We calculated the transverse speed of sound, density, minimum optical phonon frequency and longitudinal speed of sound of 10 crystals that contain bromine with PET-MAD-S 1.6. The calculations were run in UPET 0.3.1. The results are in the table.

| crystal | structure | transverse speed of sound (km/s) | density (g/cm³) | min. optical phonon at Γ (cm⁻¹) | longitudinal speed of sound (km/s) |
|---|---|---|---|---|---|
| NbGaBr6 | R-3 | 1.21 | 4.23 | -39 | 2.07 |
| Cs3Br2Cl | P-6m2 | 1.23 | 3.54 | 34 | 2.35 |
| Cu4Br3Cl | Pm-3m | 1.31 | 5.97 | -66 | 3.66 |
| CsGeI2Br | Pmmm | 1.45 | 4.56 | -112 | 2.62 |
| NaAgBr2 | P3m1 | 1.59 | 4.79 | 26 | 3.15 |
| BaMgBr2F2 | Cm | 1.97 | 4.22 | 45 | 3.75 |
| Ca3BBr3N2 | R32 | 2.06 | 2.96 | 52 | 3.55 |
| BaSrBrN | R3m | 2.23 | 4.92 | 69 | 3.92 |
| SrCaAsBr | P4/mmm | 2.77 | 3.99 | 77 | 4.51 |
| Zr2Ge2PBr | P4mm | 3.15 | 6.39 | 111 | 5.40 |

Zr2Ge2PBr has the highest minimum optical phonon frequency in the table, at 111 cm⁻¹. CsGeI2Br has the lowest minimum optical phonon frequency, at -112 cm⁻¹. In most cases, a higher transverse speed of sound goes with a higher minimum optical phonon frequency. There may be exceptions. CsGeI2Br does not fit the trend when compared with NbGaBr6. It has the higher transverse speed of sound of the two (1.45 km/s and 1.21 km/s). However, its minimum optical phonon frequency is lower (-112 cm⁻¹ and -39 cm⁻¹).

A negative value in this table marks an imaginary phonon frequency. If one appears, the structure is not stable in this form.